### Calculated formation energy and mean nearest-neighbour distance of crystals that contain gallium

Below are the formation energy and mean nearest-neighbour distance of 19 crystals that contain gallium. The values are results of PBEsol calculations carried out with VASP. Unlike the other columns, the mean atomic mass is not calculated but taken from the formula. Not all of these crystals are necessarily possible to make, and this is not shown by calculations of this kind. Some exist only on paper.

```
crystal               formation energy (eV/atom)  mean atomic mass (u)  mean nearest-neighbour distance (Å)
GaAs2N3 (P3m1)                              0.32                 43.60                                1.940
GaPb (C2/m)                                 0.06                138.46                                2.963
Ga3Bi2Sb (P3m1)                             0.00                124.81                                2.693
Ga3InSb2N2 (Cm)                            -0.03                 74.44                                2.176
GaIn2Ag12Sn (I4/mmm)                       -0.04                107.03                                2.888
AlGa2In3Sb6 (C2)                           -0.08                103.45                                2.707
Al2GaSb3 (Imm2)                            -0.11                 81.49                                2.656
Ga4SbAs2P (Cm)                             -0.25                 72.68                                2.424
Ga7As2P3N2 (Cm)                            -0.28                 54.20                                2.190
KGa2AuTe4 (I-4)                            -0.29                110.74                                2.726
TaGaAs (C2)                                -0.31                108.53                                2.609
Ga5In2P7 (R3m)                             -0.32                 56.79                                2.374
AlGa4P5 (Imm2)                             -0.44                 46.07                                2.356
AlGa2In2N5 (Imm2)                          -0.52                 46.61                                1.968
Al3Ga2In3N8 (Pm)                           -0.67                 42.31                                1.941
Sc3GaC (Pm-3m)                             -0.71                 43.32                                2.401
YGaTl2Se4 (P2/m)                           -0.83                110.41                                2.825
ScAlGa2N4 (P-4m2)                          -1.06                 33.43                                1.955
YGaIn2O6 (P-6m2)                           -2.11                 48.43                                2.079
```

GaPb has the largest mean nearest-neighbour distance (2.963 Å) and GaAs2N3 the smallest (1.940 Å). There is a tendency for the mean nearest-neighbour distance to be larger in crystals whose mean atomic mass is higher. The trend is broken by Ga3Bi2Sb and GaIn2Ag12Sn. With 124.81 u, Ga3Bi2Sb has a higher mean atomic mass than GaIn2Ag12Sn with 107.03 u, but the mean nearest-neighbour distance of Ga3Bi2Sb (2.693 Å) is smaller than that of GaIn2Ag12Sn (2.888 Å). Although GaAs2N3 and Sc3GaC are close in mean atomic mass, at 43.60 u and 43.32 u, their mean nearest-neighbour distance values of 1.940 Å and 2.401 Å are clearly different.